Listed below are the minimum optical phonon frequency and maximum zone-centre phonon frequency without LO shift of 13 crystals that contain carbon, each of them calculated at the PET-OMat-S level with UPET.

| crystal | structure | min. optical phonon at Γ (cm⁻¹) | max. phonon at Γ, no LO shift (cm⁻¹) |
|---|---|---|---|
| SrScC4 | C2/m | 112 | 1711 |
| CoNiC2O6 | R-3 | 197 | 1392 |
| Si2PbC3 | P3m1 | 103 | 849 |
| TaVC2 | P-6m2 | 222 | 724 |
| TiWC | Pna2_1 | 103 | 716 |
| Hf2TiC3 | I4/mmm | 129 | 700 |
| Ta4CN | P-3 | 77 | 675 |
| Nb4MoCN4 | R3m | 79 | 656 |
| Zr2MoC | P6_3/mmc | −32 | 583 |
| Ni6Si2C | P-62m | 142 | 511 |
| Au6TeC | P-6m2 | −295 | 507 |
| Sr3Sc3In2C2 | P-4m2 | −290 | 482 |
| Ca3TeC | Pm-3m | 56 | 349 |

The highest minimum optical phonon frequency in the table is found for TaVC2, namely 222 cm⁻¹, and the lowest for Au6TeC, namely −295 cm⁻¹. There is a general tendency for the maximum zone-centre phonon frequency without LO shift to increase along with the minimum optical phonon frequency: a higher minimum optical phonon frequency usually goes together with a higher maximum zone-centre phonon frequency without LO shift. An exception can be seen in Ni6Si2C compared with Si2PbC3, since Ni6Si2C has a higher minimum optical phonon frequency (142 cm⁻¹ as opposed to 103 cm⁻¹) but a lower maximum zone-centre phonon frequency without LO shift (511 cm⁻¹ as opposed to 849 cm⁻¹). The comparison of TaVC2 with SrScC4 gives a further exception. Here the higher minimum optical phonon frequency belongs to TaVC2 (222 cm⁻¹, against 112 cm⁻¹ for SrScC4), while the maximum zone-centre phonon frequency without LO shift of TaVC2, at 724 cm⁻¹, is lower than the 1711 cm⁻¹ found for SrScC4.

Where the table of phonon frequencies contains a negative value, this stands for an imaginary frequency. A structure with such a mode is not stable in the form in which it was calculated.